For 14 crystals of space group P4/nmm, the table reports density and elastic constant C11 as obtained from calculations with PBEsol. These calculations were carried out in the unnamed plane-wave code.

| crystal | density (g/cm³) | C11 (GPa) |
|---|---|---|
| NaMgBi | 4.97 | 58.69 |
| NaAgTe | 5.77 | 64.26 |
| NaMgSb | 3.46 | 64.61 |
| Na2Ag2TeSe | 5.63 | 67.40 |
| NaMgAs | 2.97 | 78.09 |
| NaMgP | 2.05 | 86.95 |
| NaZnP | 3.60 | 114.37 |
| LaPdSb2 | 8.18 | 116.97 |
| LaAgSb2 | 7.98 | 120.46 |
| PaSb2 | 9.98 | 147.46 |
| ThAs2 | 9.07 | 173.70 |
| ThCu2Ge2 | 9.77 | 188.20 |
| LaNiBP | 6.21 | 210.44 |
| TiCuMo | 8.09 | 306.93 |

In most cases, a higher elastic constant C11 goes with a higher density. The trend does not hold for NaMgP relative to NaMgBi. The elastic constant C11 is higher for NaMgP (86.95 GPa) than for NaMgBi (58.69 GPa). The density of NaMgP (2.05 g/cm³) is nonetheless lower than that of NaMgBi (4.97 g/cm³). Crystals that contain sodium number 7 in this table. Their mean elastic constant C11 is 76.34 GPa, compared with 180.59 GPa for the others.